# Density, mean nearest-neighbour distance and formation energy of crystals of four elements

The density, mean nearest-neighbour distance and formation energy shown for these 14 crystals of four elements come from PBE calculations run in CP2K. The column of mean atomic mass is taken from the formula of each crystal.

```
crystal              density (g/cm³)  mean atomic mass (u)  mean nearest-neighbour distance (Å)  formation energy (eV/atom)
CdPb3Te2S2 (P4/mmm)            7.268                   132                                3.086                     -0.3695
AlTlAsP (Pmn2_1)               5.421                    84                                2.504                     -0.1705
Ba2TaBiO6 (C2/m)               7.739                    76                                2.190                     -2.5674
Cs2AgAsCl6 (Fm-3m)             3.692                    66                                2.804                     -1.2777
TaCrCN (R3m)                  10.718                    65                                2.096                     -0.6203
Ti2TaSiC2 (P-6m2)              7.383                    55                                2.234                     -0.8144
BaCaSn2O6 (Fm-3m)              5.896                    51                                2.252                     -1.9737
AlGaIn2O4 (P-31m)              6.349                    49                                2.050                     -1.7522
K3TaNb2O9 (Amm2)               5.230                    42                                2.084                     -2.5846
Mg2Zn3CdO6 (Cm)                4.742                    38                                2.023                     -1.7011
Zr2SiGeO8 (C2)                 2.290                    34                                1.741                     -2.6486
Sc4AlInN6 (Cmmm)               4.935                    34                                2.178                     -1.3949
Si2GeSnO8 (Cmm2)               5.399                    31                                1.833                     -1.9183
Ca2VGaO6 (P2_1/c)              4.383                    30                                1.981                     -2.4664
```

The largest mean nearest-neighbour distance is found for CdPb3Te2S2 and the smallest for Zr2SiGeO8, with 3.086 Å and 1.741 Å. Where the mean atomic mass is higher, the mean nearest-neighbour distance is usually larger as well. Compared with Sc4AlInN6, AlGaIn2O4 has the higher mean atomic mass (49 u against 34 u) and still the smaller mean nearest-neighbour distance (2.050 Å against 2.178 Å). A further exception: Ba2TaBiO6 has a higher mean atomic mass than BaCaSn2O6 (76 u against 51 u), while the mean nearest-neighbour distance of Ba2TaBiO6 (2.190 Å) is smaller than that of BaCaSn2O6 (2.252 Å). With almost equal mean atomic mass, 66 u for Cs2AgAsCl6 and 65 u for TaCrCN, the two differ clearly in mean nearest-neighbour distance: 2.804 Å against 2.096 Å.

PBE tends to give slightly larger volumes than measured. The resulting densities are slightly too low.